Formation energy and maximum atomic spin moment of crystals that contain nickel

The table below lists the formation energy and maximum atomic spin moment of 17 crystals that contain nickel, all calculated with PBEsol in CP2K.

| crystal | structure | formation energy (eV/atom) | max. spin moment of an atom (μB) |
|---|---|---|---|
| MnNi2Si | Heusler | -0.42 | 3.52 |
| Fe6CoNi2Pt | P4mm | -0.04 | 2.91 |
| LaNi5 | P6/mmm | -0.25 | 0.33 |
| LaInNi2O6 | R3 | -1.65 | 0.52 |
| LaNi4Pt | Cmmm | -0.42 | 0.32 |
| MnFeNiPt | P4mm | -0.07 | 3.78 |
| Co2Ni5Pt | Cmmm | -0.02 | 1.81 |
| Fe5Ni2 | C2/m | 0.05 | 2.51 |
| FeCo2Ni | C2/m | 0.05 | 2.73 |
| AlCoNiRu | F-43m | -0.15 | 1.09 |
| Na4Cr2NiPdF14 | C2/m | -2.38 | 2.97 |
| MnNiRuGe | F-43m | -0.18 | 3.64 |
| MnNi6Pt | P4/mmm | -0.08 | 3.38 |
| Fe3Ni2Pt | C2/m | -0.14 | 2.81 |
| Al4CoNiPt2 | I4mm | -0.76 | 0.70 |
| MnFeCo2Ni4 | Pmm2 | -0.07 | 3.31 |
| MnZnNi2 | Pmmm | -0.19 | 3.56 |

No clear relation between the maximum atomic spin moment and the formation energy is apparent in this table. Calculations of this kind do not show whether all of these crystals can be made, and some of them exist only on paper.